**Band gaps of crystals of space group Cm**

For 18 crystals of space group Cm, the band gaps given here were calculated with PBE, using VASP 6.6.1. The structural parameters on which these values rest were obtained in an earlier relaxation with PBEsol. No calculation enters the mean atomic mass, which is determined by the formula of each crystal.

| crystal | mean atomic mass (u) | band gap (eV) |
|---|---|---|
| MgZn6CdO8 | 41.1 | 0.86 |
| TaNb3As2P2 | 83.9 | 0.00 |
| AlGaIn3N5 | 51.1 | 0.45 |
| Ga6SbAs3P2 | 68.9 | 0.29 |
| Nb3SbO10 | 40.0 | 2.46 |
| LaTi2SbO6 | 45.2 | 0.00 |
| MgGeO3 | 29.0 | 0.24 |
| Sc3Ga2InN6 | 39.4 | 1.27 |
| InBN2 | 38.4 | 0.89 |
| Ga2In2Sb3As | 101.2 | 0.00 |
| Ta4Co6CuRh | 103.7 | 0.00 |
| AlGaIn3As5 | 81.6 | 0.18 |
| AlGaIn3P5 | 59.6 | 1.20 |
| GePb2C | 124.8 | 0.00 |
| AlGaIn2As4 | 78.3 | 0.28 |
| GeC | 42.3 | 0.00 |
| Na3LiS6 | 26.8 | 1.21 |
| Ta3AlSi2C5 | 62.4 | 0.00 |

Taken as a whole, the data suggest that a higher mean atomic mass is usually accompanied by a smaller band gap. One departure from this pattern concerns AlGaIn3P5 and MgGeO3. The mean atomic mass of AlGaIn3P5 is higher (59.6 u against 29.0 u), while its band gap is larger (1.20 eV against 0.24 eV).

For Nb3SbO10 and Sc3Ga2InN6 the mean atomic mass is nearly identical (40.0 u and 39.4 u), while the band gap differs noticeably (2.46 eV and 1.27 eV). Averaged over the 3 crystals that contain carbon, the band gap is 0.00 eV. For the others it is 0.62 eV.